**Computed values of band gap, effective hole mass and effective electron mass for crystals that contain bismuth**

Calculated values of the band gap, effective hole mass and effective electron mass are given below for 12 crystals that contain bismuth. They were obtained with LAK, using VASP. Prior to these calculations, the structures had been relaxed with PBEsol. The mean atomic mass given in the table is not a result of the calculations but follows directly from the formula.

```
crystal	band gap (eV)	hole mass (mₑ)	mean atomic mass (u)	electron mass (mₑ)
NaBiS2 (Cmmm)	1.6	0.973	74.0	0.17
Ga2InBiO6 (P-3m1)	1.6	2.048	55.9	0.28
KSrHfBiO6 (P4_2/mmc)	1.1	1.482	61.0	0.31
Ca3BiPO8 (R3m)	2.1	3.328	37.6	0.34
GaBiO3 (P6_3/mmc)	2.0	1.262	65.3	0.34
Al6BiSbAs4 (C222)	1.5	0.234	66.0	0.34
Al4Bi2O9 (Pbam)	3.3	1.824	44.7	0.58
LiHf2BiO6 (R3)	3.7	2.352	66.9	0.61
Y2Ni2BiSb (R3m)	0.5	0.223	104.3	0.66
LiHfTiBiO6 (R3)	3.2	2.411	53.8	0.90
Li4Sc2BiSbS8 (P-1)	1.5	0.509	44.1	0.92
SrTiBi2O6 (R32)	0.9	0.595	64.9	0.98
```

The values of the effective electron mass are scattered without apparent order when they are set against the effective hole mass.